The mean nearest-neighbour distance and longitudinal speed of sound of crystals that contain gallium

Below you will find 16 crystals that contain gallium. Their mean nearest-neighbour distance and longitudinal speed of sound were calculated with GFN1-xTB, and tblite 0.8.0 was the program used. Strictly speaking, the mean atomic mass is not a result of these calculations but a value that follows from the formula.

| crystal | structure | mean atomic mass (u) | mean nearest-neighbour distance (Å) | longitudinal speed of sound (km/s) |
|---|---|---|---|---|
| Ga3SbN4 | Pm | 48.4 | 2.0088 | 5.0 |
| Al2GaAsP2 | I-4m2 | 43.4 | 2.3973 | 5.9 |
| Al7Ga2As6P3 | Cm | 48.4 | 2.4001 | 5.4 |
| Al2Ga2AsP3 | Amm2 | 45.2 | 2.4021 | 5.6 |
| AlGaAsP | I2_12_12_1 | 50.7 | 2.4040 | 5.4 |
| Al2GaAs3 | I-4m2 | 58.1 | 2.4313 | 4.9 |
| Al2Ga2SbAs2P | Aem2 | 62.0 | 2.4336 | 4.8 |
| Al3Ga2As5 | R3m | 59.5 | 2.4378 | 4.8 |
| GaAlAs2 | R3m | 61.6 | 2.4384 | 4.7 |
| Ga6In2SbAsP6 | P1 | 64.4 | 2.4433 | 5.0 |
| Ga4InAs2P3 | P1 | 63.6 | 2.4444 | 5.0 |
| Ga3In2P5 | C2 | 59.4 | 2.4453 | 5.3 |
| Al3Ga4As7 | R3m | 63.2 | 2.4460 | 4.7 |
| GaInP2 | Cm | 61.6 | 2.4472 | 5.2 |
| AlGaInP3 | P3m1 | 50.7 | 2.4474 | 5.6 |
| AlGa2As3 | P3m1 | 65.2 | 2.4563 | 4.5 |

A quick scan shows that the longitudinal speed of sound ranges from 4.5 km/s for AlGa2As3 up to 5.9 km/s for Al2GaAsP2. As a general pattern, the longitudinal speed of sound tends to be lower where the mean atomic mass is higher. Some crystals may not follow it. Not every pair follows it. Compare Ga6In2SbAsP6 and GaAlAs2: the mean atomic mass of Ga6In2SbAsP6 is 64.4 u, that of GaAlAs2 is 61.6 u, but for the longitudinal speed of sound we find 5.0 km/s for Ga6In2SbAsP6 and 4.7 km/s for GaAlAs2, so the longitudinal speed of sound of Ga6In2SbAsP6 is higher. On average, the longitudinal speed of sound is 5.3 km/s for the 10 crystals that contain phosphorus and 4.8 km/s for the remaining ones.